### Table of Fermi velocity and density of states near the Fermi level for crystals of two elements

For 8 crystals of two elements, the Fermi velocity and density of states near the Fermi level given here come from r2SCAN calculations run in the unnamed plane-wave code. The geometries were relaxed with PBE+D3(BJ) prior to these calculations. Mean atomic masses are taken from the formulas, not from the calculations.

| crystal | structure | mean atomic mass (u) | mean Fermi velocity (×10⁵ m/s) | DOS within 0.2 eV of the Fermi level (states/eV per atom) |
|---|---|---|---|---|
| VSe2 | CdI2 type | 70 | 2.7 | 0.422 |
| VS2 | R-3m | 38 | 3.3 | 0.683 |
| VS2 | CdI2 type | 38 | 3.4 | 0.675 |
| CuBr2 | C2/m | 74 | 3.5 | 0.674 |
| TiSe2 | CdI2 type | 69 | 4.0 | 0.245 |
| IrS2 | CdI2 type | 85 | 4.6 | 0.476 |
| HfTe2 | CdI2 type | 145 | 4.7 | 0.228 |
| NbS2 | CdI2 type | 52 | 5.0 | 0.528 |

The density of states near the Fermi level of VS2 (R-3m), 0.683 states/eV per atom, is the highest density of states near the Fermi level listed, while that of HfTe2, 0.228 states/eV per atom, is the lowest density of states near the Fermi level. Crystals with a higher density of states near the Fermi level mostly have a lower mean atomic mass, though not without exception. The tendency does not hold for CuBr2 and TiSe2. With a higher density of states near the Fermi level (0.674 states/eV per atom against 0.245 states/eV per atom), CuBr2 still has a higher mean atomic mass (74 u against 69 u).